# Lattice parameter a and density of crystals of space group P-4m2 that contain antimony

Using the unnamed code, the lattice parameter a and density were calculated at the PBEsol level for 12 crystals of space group P-4m2 that contain antimony, and the values are summarised in the following table. Unlike the other columns, the mean atomic mass is obtained from the formula rather than from the calculations.

\begin{tabular}{lrrr}
\hline
crystal & mean atomic mass (u) & a (Å) & density (g/cm³) \\
\hline
Y2AgAuSb4 & 121 & 4.302 & 8.62 \\
BiSbO4 & 66 & 3.650 & 8.57 \\
ZrTiCo2Sb2 & 83 & 4.190 & 7.98 \\
Zr2CuSb3 & 102 & 3.876 & 7.90 \\
La2CdNiSb4 & 117 & 4.339 & 7.79 \\
Ni2SbBr & 80 & 3.374 & 6.68 \\
ScSbO4 & 38 & 3.514 & 5.93 \\
ZnSnSb2 & 107 & 4.466 & 5.73 \\
GaInSb2 & 107 & 4.462 & 5.64 \\
Ga2SbAs & 84 & 4.164 & 5.46 \\
AlGa3Sb4 & 90 & 4.336 & 5.23 \\
AlGa2Sb4As & 91 & 4.386 & 5.04 \\
\hline
\end{tabular}

ZnSnSb2 shows the largest lattice parameter a (4.466 Å) and Ni2SbBr the smallest (3.374 Å). The lattice parameter a and the mean atomic mass broadly increase together across the table. The comparison of AlGa2Sb4As with Y2AgAuSb4 runs counter to this trend. Although AlGa2Sb4As has the larger lattice parameter a of the two (4.386 Å against 4.302 Å), its mean atomic mass is lower (91 u against 121 u). Separating the table into the 4 crystals that contain gallium and the others gives mean lattice parameters a of 4.337 Å and 3.964 Å respectively.